# Results for crystals of three elements: mean nearest-neighbour distance and density

Below you will find mean nearest-neighbour distance and density of 8 crystals of three elements. The numbers come from r2SCAN calculations run in VASP. The average atomic mass needs no calculation of this kind, since the formula fixes it.

| crystal | mean nearest-neighbour distance (Å) | density (g/cm³) | mean atomic mass (u) |
|---|---|---|---|
| GePb5C4 (P3m1) | 2.345 | 9.1 | 116 |
| TiAlPt (P6_3/mmc) | 2.603 | 9.8 | 90 |
| Ca4BiAs (I4mm) | 3.100 | 4.1 | 74 |
| Sc6VTe2 (P-62m) | 2.860 | 4.7 | 64 |
| VWSi4 (I4_1/amd) | 2.572 | 7.4 | 58 |
| ZnSnO3 (Pnma) | 2.017 | 7.0 | 46 |
| MgBrF (P6_3/mmc) | 2.130 | 3.0 | 41 |
| SiGeO4 (Cm) | 1.644 | 2.5 | 27 |

In most cases a higher mean atomic mass goes along with a higher density. Ca4BiAs goes against this: its mean atomic mass is higher than that of VWSi4 (74 u against 58 u), yet its density is lower (4.1 g/cm³ against 7.4 g/cm³). For Ca4BiAs, the larger volume per atom (30.32 Å³, versus 13.04 Å³ for VWSi4) is what makes it less dense, even though its atoms are heavier on average.